We compute the minimum direct gaps of 9 crystals that contain tungsten with HSEsol, using VASP, and collect the results in the table below. The crystal structures come from a prior relaxation with PBE+D3(BJ). Unlike the other columns, the mean atomic mass is not a calculated result. It follows from the formula alone.

```json
[
  {"crystal": "WMoS4 (P-6m2)", "mean atomic mass (u)": 68.01, "minimum direct gap (eV)": 2.079},
  {"crystal": "WMoS4 (Pmmn)", "mean atomic mass (u)": 68.01, "minimum direct gap (eV)": 2.033},
  {"crystal": "WMoSeS3 (Pm)", "mean atomic mass (u)": 75.82, "minimum direct gap (eV)": 2.033},
  {"crystal": "WTeS (P6_3mc)", "mean atomic mass (u)": 114.50, "minimum direct gap (eV)": 2.004},
  {"crystal": "WMo2Se3S3 (Cm)", "mean atomic mass (u)": 78.76, "minimum direct gap (eV)": 1.931},
  {"crystal": "WMoSe4 (P-6m2)", "mean atomic mass (u)": 99.28, "minimum direct gap (eV)": 1.818},
  {"crystal": "WSeS (P-6m2)", "mean atomic mass (u)": 98.29, "minimum direct gap (eV)": 1.498},
  {"crystal": "W2TeSe3 (Pmc2_1)", "mean atomic mass (u)": 122.03, "minimum direct gap (eV)": 1.485},
  {"crystal": "W2Mo2TeSe7 (P3m1)", "mean atomic mass (u)": 103.33, "minimum direct gap (eV)": 1.367}
]
```

The table spans minimum direct gap values between 1.367 eV, for W2Mo2TeSe7, and 2.079 eV, for WMoS4 (P-6m2). A higher mean atomic mass mostly goes with a smaller minimum direct gap in this set. One exception is WTeS: its mean atomic mass is higher than that of WSeS (114.50 u against 98.29 u), yet its minimum direct gap is larger (2.004 eV against 1.498 eV). The 6 crystals that contain sulfur have a mean minimum direct gap of 1.930 eV, and the remaining ones a mean minimum direct gap of 1.557 eV.